# Calculated work function and density of states near the Fermi level for films that contain nickel

Here you find calculated work function and density of states near the Fermi level for 12 films that contain nickel. The method is revPBE, and the program is GPAW. We did not relax the structures with the same method. The relaxation was done before, with PBEsol.

<table>
<tr><th>crystal</th><th>crystal structure</th><th>film</th><th>work function (eV)</th><th>DOS within 0.2 eV of the Fermi level (states/eV per atom)</th></tr>
<tr><td>NiSi2(0001)</td><td>CdI2 type</td><td>10.6 Å</td><td>5.294</td><td>0.5</td></tr>
<tr><td>NiB(001)</td><td>Cmcm</td><td>10.4 Å</td><td>5.100</td><td>0.3</td></tr>
<tr><td>NiS2(110)</td><td>Pa-3</td><td>7.8 Å</td><td>4.997</td><td>0.7</td></tr>
<tr><td>AlNi2Pt(110)</td><td>–</td><td>8 Å, Pt at the surface</td><td>4.945</td><td>0.8</td></tr>
<tr><td>Fe3NiB4(001)</td><td>–</td><td>8 Å, Ni at the surface</td><td>4.869</td><td>0.7</td></tr>
<tr><td>CoNiSi4(101)</td><td>P4/mmm</td><td>12.3 Å</td><td>4.828</td><td>0.3</td></tr>
<tr><td>MnNi3(111)</td><td>Cu3Au type</td><td>8.1 Å</td><td>4.713</td><td>1.2</td></tr>
<tr><td>NiCu(10-10)</td><td>R-3m</td><td>6.4 Å</td><td>4.626</td><td>1.2</td></tr>
<tr><td>AlNi(110)</td><td>–</td><td>8 Å, Al at the surface</td><td>4.624</td><td>0.5</td></tr>
<tr><td>AlGaNi2(110)</td><td>–</td><td>8 Å, Ga at the surface</td><td>4.620</td><td>0.5</td></tr>
<tr><td>TiAlNi2(110)</td><td>–</td><td>8 Å, Ti at the surface</td><td>3.949</td><td>0.6</td></tr>
<tr><td>ZrNiSi2(010)</td><td>Pmn2_1</td><td>11.3 Å</td><td>3.114</td><td>0.5</td></tr>
</table>

- Plot density of states near the Fermi level against work function for these crystals. The points show no clear pattern.
- The work function is largest for NiSi2(0001) (5.294 eV) and smallest for ZrNiSi2(010) (3.114 eV).
- The work function of Fe3NiB4(001) is 4.869 eV. That of CoNiSi4(101) is 4.828 eV, almost the same. Still, their density of states near the Fermi level values differ clearly: 0.7 states/eV per atom and 0.3 states/eV per atom.